The mean nearest-neighbour distance and Poisson's ratio of 8 crystals of four elements were obtained from MACE-MPA-0 calculations performed with MACE and are collected in the table. The mean atomic mass was determined from the formula of each crystal, not from the calculations.

\begin{tabular}{lrrr}
\hline
crystal & mean atomic mass (u) & mean nearest-neighbour distance (Å) & Poisson's ratio \\
\hline
InCuIr4O8 (F-43m) & 76.8 & 2.09 & 0.4551 \\
LaYAu2O4 (P-6m2) & 85.7 & 2.12 & 0.3780 \\
NdMn6Si3Ge3 (P3m1) & 59.7 & 2.52 & 0.2214 \\
Ca2SeSO6 (Pmn2\_1) & 28.7 & 1.79 & 0.3113 \\
Mn2Ni4PdPt (Pmmm) & 80.8 & 2.62 & 0.2936 \\
Sn2Pb2Te3Se (Pmmm) & 139.2 & 3.17 & 0.2757 \\
Li4SiGeS6 (Cm) & 26.7 & 2.25 & 0.2899 \\
Ba2ZrRuO6 (C2/m) & 56.3 & 2.20 & 0.3010 \\
\hline
\end{tabular}

Of all entries, InCuIr4O8 has the highest Poisson's ratio and NdMn6Si3Ge3 the lowest, with 0.4551 and 0.2214 respectively. A larger mean nearest-neighbour distance is, in most cases, accompanied by a lower Poisson's ratio. A departure from this tendency is seen for InCuIr4O8 and Ca2SeSO6. Although the mean nearest-neighbour distance of InCuIr4O8 (2.09 Å) is larger than that of Ca2SeSO6 (1.79 Å), its Poisson's ratio is higher, at 0.4551 against 0.3113.